The ionisation energy and band gap of films with (11-20) faces that contain selenium, as calculated

Below are the ionisation energy and band gap of 10 films with (11-20) faces that contain selenium, all calculated with SCAN in VASP. The crystal structures were relaxed with PBEsol before these calculations.

```
crystal             crystal structure    film  ionisation energy (eV)  band gap (eV)
Zn2TeSe(11-20)                   P3m1  10.3 Å                   5.557           2.06
Pb2SeS(11-20)                    P3m1   7.6 Å                   4.763           1.69
NaSbTeSe(11-20)                   R3m   4.2 Å                   4.659           1.77
SnPbTeSe(11-20)                   R3m   8.8 Å                   4.722           0.91
CdHgSeS(11-20)                    R3m   8.5 Å                   5.844           1.29
GeSn2Te2Se(11-20)                P3m1   6.4 Å                   4.640           0.41
Hg2SeS(11-20)                    P3m1   8.5 Å                   5.729           1.05
Zn2Cd3Se2S3(11-20)                R3m   8.1 Å                   6.162           2.16
Zn4CdSe5(11-20)                   R3m   4.0 Å                   6.019           2.64
Cd5Se2S3(11-20)                   R3m   6.3 Å                   6.007           2.01
```

On the whole, the band gap rises with the ionisation energy in this table. Hg2SeS(11-20) doesn't follow this. Its ionisation energy is higher than that of NaSbTeSe(11-20) (5.729 eV against 4.659 eV), yet its band gap, 1.05 eV, is smaller than the 1.77 eV of NaSbTeSe(11-20). Likewise, CdHgSeS(11-20) has a higher ionisation energy than Zn2TeSe(11-20), 5.844 eV against 5.557 eV, but a smaller band gap, 1.29 eV against 2.06 eV. The highest ionisation energy belongs to Zn2Cd3Se2S3(11-20) (6.162 eV), while GeSn2Te2Se(11-20) has the lowest (4.640 eV).